### Crystals of space group I4mm: basal-plane phonon-limited resistivity at 300 K and lattice parameter a

We calculated the basal-plane phonon-limited resistivity at 300 K and lattice parameter a for 8 crystals of space group I4mm using r2SCAN in the unnamed plane-wave code, and the results are gathered in the table. The mean atomic mass in the table is taken from the formula, not from the calculations.

| crystal | mean atomic mass (u) | basal-plane phonon-limited resistivity at 300 K (μΩ cm) | a (Å) |
|---|---|---|---|
| SrGa3Pt | 98.4 | 17 | 4.389 |
| NbWMo | 124.2 | 4 | 3.196 |
| BaCuGe3 | 83.8 | 11 | 4.553 |
| SnAs | 96.8 | 7 | 3.970 |
| SnSb | 120.2 | 8 | 4.233 |
| SrNiGe3 | 72.8 | 18 | 4.363 |
| BaGa3Cu | 82.0 | 20 | 4.419 |
| SnP | 74.8 | 6 | 3.835 |

At 20 μΩ cm, BaGa3Cu tops the table in basal-plane phonon-limited resistivity at 300 K, while NbWMo sits at the bottom with 4 μΩ cm. By and large, the lattice parameter a and the basal-plane phonon-limited resistivity at 300 K rise together here: where the lattice parameter a is larger, the basal-plane phonon-limited resistivity at 300 K is usually higher too. Compare BaCuGe3 with SrNiGe3. The lattice parameter a is 4.553 Å for BaCuGe3 and 4.363 Å for SrNiGe3, so BaCuGe3 has the larger lattice parameter a. Even so, its basal-plane phonon-limited resistivity at 300 K is lower: 11 μΩ cm against 18 μΩ cm. Along the series SnP 6 μΩ cm, SnAs 7 μΩ cm, SnSb 8 μΩ cm, only one element changes, moving down a group of the periodic table, and the basal-plane phonon-limited resistivity at 300 K rises at every step.